## Calculated formation energy and band gap of crystals that contain zinc

I ran PBE calculations in Quantum ESPRESSO for 13 crystals that contain zinc, and the table below gives the formation energy and band gap that came out of them. The column with the mean atomic mass needs no calculation, as it is fixed by the formula.

| crystal | structure | formation energy (eV/atom) | band gap (eV) | mean atomic mass (u) |
|---|---|---|---|---|
| Mg3ZnN | Pm-3m | -0.3147 | 0.000 | 30.5 |
| CaZnAl8Co2 | Cmmm | -0.3435 | 0.000 | 36.6 |
| Zn4AlInO7 | P6_3/mmc | -1.7376 | 1.231 | 39.6 |
| ZnGeO2 | R-3m | -0.8992 | 0.492 | 42.5 |
| Zn2CdO3 | Cmc2_1 | -1.2618 | 0.237 | 48.5 |
| Zn2SnPCl3 | P4/mmm | -0.5768 | 0.000 | 55.3 |
| Ti2ZnCdSe2C2 | Pmm2 | -0.1464 | 0.000 | 56.9 |
| ZnPbCl6 | R-3 | -0.7622 | 0.792 | 60.7 |
| Zn3Cd3P4 | P-42m | 0.0709 | 0.000 | 65.7 |
| Zn3Hg2O5 | R3m | -0.8569 | 0.000 | 67.7 |
| Y4MgZnSe8 | F-43m | -1.6178 | 0.691 | 76.9 |
| Zn2CdSe3 | Cm | -0.6606 | 0.772 | 80.0 |
| Ba2ZnBi2 | Ibam | -0.7647 | 0.146 | 151.6 |

Of all the crystals in the table, Zn3Cd3P4 has the highest formation energy, at 0.0709 eV/atom, while Zn4AlInO7 has the lowest, at -1.7376 eV/atom. The formation energy and the band gap broadly run against each other here, so that a higher formation energy usually comes with a smaller band gap. Not every pair fits, though. ZnPbCl6 has a formation energy of -0.7622 eV/atom and Zn2CdO3 one of -1.2618 eV/atom, so ZnPbCl6 is the one with the higher formation energy, and still its band gap of 0.792 eV is larger than the 0.237 eV of Zn2CdO3. Averaged over the 4 crystals that contain oxygen, the formation energy is -1.1889 eV/atom, compared with -0.5684 eV/atom for the rest. Calculations of this kind don't show whether all of these crystals can actually be made, and some of them exist only on paper.